### Maximum atomic spin moment and gap between filled and empty levels for a set of point defects in crystals that contain sulfur

Below are the calculated maximum atomic spin moment and gap between filled and empty levels of 16 point defects in crystals that contain sulfur. All values were obtained with r2SCAN in the unnamed plane-wave code. The crystal structures had been relaxed beforehand with PBE.

```
crystal        crystal structure                                                                        defect  max. spin moment of an atom (μB)  gap between filled and empty levels (eV)
NbAu3Se3S                    R3m                                                     W-doped, cell of 32 atoms                              0.46                                      0.00
Cr4AlCuS8                  F-43m                                                    Ni-doped, cell of 28 atoms                              2.77                                      0.00
Pb4TeSeS2                   P2/m                              Pb-on-S antisite (site 1 of 2), cell of 32 atoms                              0.41                                      0.00
WS2                            –                                              V-doped, sheet, cell of 36 atoms                              0.46                                      0.00
Hg2TeS                     P-4m2  Te-on-Hg antisite, −0.5% biaxial strain in the (001) plane, cell of 32 atoms                              0.49                                      0.00
PbS                    rock salt                                            S-on-Pb antisite, cell of 32 atoms                              0.46                                      0.08
MgZnCd2S2O2                 Amm2                                                     N-doped, cell of 32 atoms                              0.53                                      0.11
Mg2Zn3SnSe3S3               P31m                                                    As-doped, cell of 36 atoms                              0.15                                      0.18
MnS                       Cmc2_1                                             Mn interstitial, cell of 33 atoms                              4.09                                      0.39
MgCd2Te2S                  I-4m2                                           Te-on-Cd antisite, cell of 30 atoms                              0.51                                      0.41
Ga4In2SeS5                     –                                             Cd-doped, sheet, cell of 36 atoms                              0.08                                      0.51
Ca2CdHgS4                   P3m1                                                                       6.25% P                              0.46                                      0.62
Al2S3                         Cc                                                     I-doped, cell of 30 atoms                              0.19                                      0.63
HgS                       P3_221                                                    Sb-doped, cell of 24 atoms                              0.27                                      0.67
FeBiSO2                     P4mm                                           Fe-on-Bi antisite, cell of 30 atoms                              3.77                                      1.01
KCrP2S7                       C2                                                                      7.14% As                              2.71                                      1.34
```

Within this set, the gap between filled and empty levels does not follow the maximum atomic spin moment in any clear way.